Crystals of space group I-4: basal-plane lattice thermal conductivity at 300 K and band gap

The table gives calculated basal-plane lattice thermal conductivity at 300 K and band gap for 7 crystals of space group I-4. The calculations were done in Quantum ESPRESSO at the PBEsol level.

```
crystal    basal-plane lattice thermal conductivity at 300 K (W/(m K))  band gap (eV)
Al2GaInN4                                                           62          2.059
BPO4                                                                50          7.335
GaInB2N4                                                            38          2.737
BPS4                                                                15          2.191
LiPbBO4                                                              7          1.419
BPSe4                                                                5          0.915
LiGeBSe4                                                             5          1.761
```

Crystals with a higher basal-plane lattice thermal conductivity at 300 K mostly also have a larger band gap. This does not hold for Al2GaInN4 and GaInB2N4, though: the basal-plane lattice thermal conductivity at 300 K of Al2GaInN4 is higher (62 W/(m K) compared with 38 W/(m K)), yet its band gap is smaller than that of GaInB2N4 (2.059 eV compared with 2.737 eV). The basal-plane lattice thermal conductivity at 300 K falls steadily along BPO4 50 W/(m K), BPS4 15 W/(m K), BPSe4 5 W/(m K), where one element moves down its group of the periodic table.